The following table gives the density of states near the Fermi level, distance to the site's neighbours and change in volume per atom of 7 point defects in crystals that contain oxygen. Every value in it was calculated with optB88-vdW in SIESTA 5.4.2.

| crystal | crystal structure | defect | DOS within 0.4 eV of the Fermi level (states/eV per atom) | mean distance to neighbours (Å) | change in volume (%) |
|---|---|---|---|---|---|
| Mg2ZnHgO4 | Pmmm | 25% Sb, +1% biaxial strain in the (100) plane | 0.14 | 2.4354 | 5.815 |
| Sr2CuBr2O2 | I4/mmm | S-doped, cell of 35 atoms | 0.19 | 2.8492 | -1.376 |
| Ba2TiNbO6 | P4/mmm | 8.33% Cl | 0.27 | 2.4479 | 5.926 |
| CaTa2PbO6 | I-42m | 8.33% N | 0.30 | 2.0001 | -0.340 |
| Sr2VReO6 | Fm-3m | 16.7% N | 0.37 | 1.8724 | -0.268 |
| PtRhO4 | Cmmm | In-doped, cell of 24 atoms | 0.55 | 2.1092 | 2.937 |
| LiCoO2 | P4/mmm | 12.5% F | 0.74 | 2.0638 | 2.191 |

I can make out no clear relation between change in volume per atom and distance to the site's neighbours in this table.